Calculations with r2SCAN in VASP 6.6.1 provided the band gaps on the k-point mesh of 17 crystals of four elements, which are listed in the table below. All calculations start from structures relaxed beforehand with PBE+U. Gaps under 0.1 eV are given as zero. The mean atomic mass requires no calculation, since it is determined by the formula alone.

| crystal | mean atomic mass (u) | gap on the k-point mesh (eV) |
|---|---|---|
| Mn4Al6WO16 (I-4) | 30 | 2.82 |
| Ba2LaCr3O8 (P4/mmm) | 50 | 0.00 |
| CaLi2CoF7 (Ima2) | 22 | 1.22 |
| Ca2YFe3O8 (P4/mmm) | 33 | 1.28 |
| Sr2LaNi3O7 (Pmm2) | 46 | 0.00 |
| KNaCrF6 (P6_3mc) | 25 | 0.69 |
| Sr6FeIr2O12 (C2/m) | 55 | 0.00 |
| LiScCoF6 (P4_2nm) | 25 | 1.99 |
| KVSi3O9 (P-6c2) | 23 | 1.67 |
| Ba3MnCoO6 (R-3c) | 57 | 0.00 |
| Rb4Mg3MnF12 (R-3m) | 35 | 4.17 |
| Sr3MgNi4O8 (Pmmm) | 41 | 0.00 |
| Ti2Nb6MnO21 (Cm) | 35 | 0.90 |
| ZrZnNiO4 (C2) | 40 | 0.53 |
| V5MnO9F3 (Amm2) | 28 | 0.11 |
| Ba3Sr2Cr5O15 (Cmmm) | 43 | 0.00 |
| K2Mn2O3F2 (C2/m) | 30 | 0.00 |

The table shows a tendency for the band gap on the k-point mesh to be smaller in crystals whose mean atomic mass is higher. The comparison of Rb4Mg3MnF12 with KNaCrF6 departs from the trend: the mean atomic mass is 35 u for Rb4Mg3MnF12 and 25 u for KNaCrF6, but the band gap on the k-point mesh is 4.17 eV and 0.69 eV, so Rb4Mg3MnF12 has the larger value. The mean band gap on the k-point mesh is 0.56 eV among the 13 crystals that contain oxygen and 2.02 eV among the others.

Calculations such as these cannot establish that every crystal here can be made, and some of the crystals exist only on paper.